### Survey of defect formation energy and maximum gap near the Fermi level across point defects in crystals that contain platinum

Listed below are 9 point defects in crystals that contain platinum together with their defect formation energy and maximum gap near the Fermi level, each obtained from a PBE calculation in SIESTA.

| crystal | crystal structure | defect | defect formation energy (eV) | max. gap near the Fermi level (eV) |
|---|---|---|---|---|
| PtSn2Se3S3 | – | S vacancy (site 1 of 3), sheet, cell of 26 atoms | 1.9 | 0.25 |
| Cs2PtCl6 | Fm-3m | Cs vacancy, cell of 35 atoms | 6.0 | 1.96 |
| Cs4PtIrF12 | P-3m1 | H interstitial, cell of 37 atoms | -0.1 | 0.43 |
| PtSe2 | – | Se-on-Pt antisite, sheet, cell of 36 atoms | 0.6 | 0.91 |
| ScPtSb | half-Heusler | Pt-on-Sc antisite, cell of 24 atoms | 4.4 | 0.24 |
| TiPtSi | half-Heusler | Pt vacancy, cell of 23 atoms | 3.3 | 0.64 |
| Zr3PtS8 | R-3m | Pt-on-Zr antisite, cell of 24 atoms | 4.1 | 0.54 |
| TiPtGe | half-Heusler | Ti vacancy, cell of 23 atoms | 4.1 | 0.48 |
| CsPt2Se3 | R-3m | Cs vacancy, cell of 23 atoms | 3.5 | 1.08 |

Of the crystals listed, the Cs vacancy in Cs2PtCl6 has the highest defect formation energy, at 6.0 eV, and the H interstitial in Cs4PtIrF12 the lowest defect formation energy, at -0.1 eV. The maximum gap near the Fermi level and the defect formation energy do not appear to be related in any consistent way here.

Energies are quoted for neutral defects and refer to atoms being exchanged with the pure elements.